The band gap and net spin moment per atom of crystals of three elements

The table below lists the band gap and net spin moment per atom of 6 crystals of three elements, calculated with PBE+U in FLEUR. The structures were taken from an earlier relaxation with PBE.

```
crystal                   band gap (eV)  net moment per atom (μB)
KMnF3 (cubic perovskite)            4.0                     0.000
LuCrO3 (R-3c)                       3.0                     0.000
Zn2NiO3 (P-3m1)                     1.3                     0.000
Cr2CdS4 (spinel)                    1.2                     0.857
MnSnO4 (Cmmm)                       0.0                     0.500
MnPbO4 (Cmmm)                       0.0                     0.505
```

Crystals with a larger net spin moment per atom tend to have a smaller band gap. Cr2CdS4 and MnSnO4 run against this tendency. Cr2CdS4 has the larger net spin moment per atom of the two (0.857 μB and 0.500 μB), while its band gap is larger (1.2 eV and 0.0 eV).